This table holds the maximum shift of a host atom and outward shift of the neighbours that I calculated for 9 point defects in crystals that contain oxygen. The calculations were done with PET-OMat-S in UPET.

```
crystal,crystal structure,defect,max. shift of a host atom (Å),mean outward shift of neighbours (Å)
Li4Nb3Mn3Te2O16,Cm,"Mn-on-Li antisite (site 4 of 4), cell of 28 atoms",0.12,0.007
MgCr2O4,spinel,"Mg-on-Cr antisite, cell of 28 atoms",0.08,0.056
MgTiB2O6,R-3,"Mg-on-Ti antisite, cell of 40 atoms",0.11,0.103
LiAlO2,P4_12_12,"Li vacancy, cell of 31 atoms",0.15,0.140
Y2O3,P6/mmm,"Y vacancy, cell of 29 atoms",0.28,0.147
Zr3HfO8,Amm2,"Zr vacancy (site 1 of 2), cell of 23 atoms",0.20,0.169
BaTiO3,Amm2,"Ti vacancy, −2.4% biaxial strain in the (001) plane, cell of 29 atoms",0.34,0.174
GaCuW2O8,P2,"W vacancy (6-fold site), cell of 23 atoms",0.33,0.222
MnAl2O4,spinel,"Al vacancy, cell of 27 atoms",0.30,0.246
```

- In most cases I see a larger maximum shift of a host atom go along with a larger outward shift of the neighbours.
- This does not hold for the Al vacancy in MnAl2O4 and the Ti vacancy in BaTiO3. Although the Al vacancy in MnAl2O4 has the larger outward shift of the neighbours (0.246 Å against 0.174 Å), its maximum shift of a host atom of 0.30 Å is smaller than that of the Ti vacancy in BaTiO3, 0.34 Å.
- Of all the crystals, the Al vacancy in MnAl2O4 has the largest outward shift of the neighbours, at 0.246 Å, and the Mn-on-Li antisite in Li4Nb3Mn3Te2O16 has the smallest, at 0.007 Å.